For 7 crystals of space group Ima2 we have calculated the band gaps with revTPSS, using VASP, and the results are collected in the following table. The geometries entering these calculations come from a prior relaxation with PBEsol. Unlike the other columns, the mean atomic mass is not calculated but simply read off from the formula.

\begin{tabular}{lrr}
\hline
crystal & mean atomic mass (u) & band gap (eV) \\
\hline
TiSiO4 & 23.3 & 3.860 \\
ZrSiO4 & 30.6 & 4.806 \\
BaSrHgBi2 & 168.7 & 0.000 \\
SiGeO4 & 27.5 & 4.390 \\
InAlSb2 & 96.3 & 0.751 \\
SnSiO4 & 35.1 & 2.763 \\
RbYCdN2 & 63.0 & 0.363 \\
\hline
\end{tabular}

The table suggests that the band gap generally runs against the mean atomic mass: crystals whose mean atomic mass is higher mostly have a band gap that is smaller. The tendency does not hold for ZrSiO4 and TiSiO4. With a higher mean atomic mass (30.6 u against 23.3 u), ZrSiO4 still has a larger band gap (4.806 eV against 3.860 eV). In the table, ZrSiO4 has the largest band gap and BaSrHgBi2 the smallest, with values of 4.806 eV and 0.000 eV respectively.